## Computed densities of states near the Fermi level of crystals that contain zinc

For 10 crystals that contain zinc, the table gives the densities of states near the Fermi level calculated with HSE06 in VASP 6.6.1. The crystal structures had been relaxed with r2SCAN before these calculations. Mean atomic masses in the table follow from the formulas and are not results of the calculations.

```
crystal	structure	DOS within 0.2 eV of the Fermi level (states/eV per atom)	mean atomic mass (u)
Zn2Al3	P-3m1	0.309	42.3
ZnBePb2As4	I-42m	0.025	98.6
ZnCu3S4	P-43m	0.632	48.0
Zn2SiSnBi4	I-4	0.016	139.2
ZnInBiTe	R3m	0.016	129.2
ZnTe	rock salt	0.374	96.5
ZnSe	rock salt	0.157	72.2
ZnPdO2	R-3m	0.416	50.9
Zn4PbSe2S3	I4mm	0.061	72.3
Zn3SiO	Imma	0.107	48.0
```

In most cases, the crystals whose mean atomic mass is higher have a lower density of states near the Fermi level. ZnTe and Zn3SiO go against this tendency. The mean atomic mass of ZnTe is higher (96.5 u against 48.0 u), but its density of states near the Fermi level is higher (0.374 states/eV per atom against 0.107 states/eV per atom).